Calculated substitution energy and density of states near the Fermi level of arsenic-doped crystals

For this report I calculated the substitution energy and density of states near the Fermi level of 8 arsenic-doped crystals, using r2SCAN+rVV10 in VASP 6.6.1, and the results are gathered in the table below.

```
crystal     crystal structure                      defect  substitution energy (eV)  DOS within 0.4 eV of the Fermi level (states/eV per atom)
GeSn6C5                  P3m1  As-doped, cell of 36 atoms                      0.11                                                       0.21
InGe2SbTe5               P3m1  As-doped, cell of 36 atoms                      0.40                                                       0.25
Hf2Te3Se                 P3m1  As-doped, cell of 24 atoms                      0.84                                                       0.25
Cd2SeS                 P4/nmm  As-doped, cell of 32 atoms                      2.28                                                       0.25
W2N3                 P6_3/mmc  As-doped, cell of 40 atoms                     -0.15                                                       0.30
TiMoTe2Se2               P3m1  As-doped, cell of 24 atoms                      1.69                                                       0.31
Sn3Te4                   R-3m  As-doped, cell of 28 atoms                      0.74                                                       0.46
NbWTe3S                  P3m1  As-doped, cell of 24 atoms                      0.58                                                       0.46
```

No clear trend links the density of states near the Fermi level to the substitution energy in this set of results. Looking at the substitution energy, the two ends of the range are As-doped Cd2SeS at 2.28 eV and As-doped W2N3 at -0.15 eV. Averaged over the 3 crystals that contain selenium, the substitution energy is 1.60 eV, compared with 0.34 eV for the rest.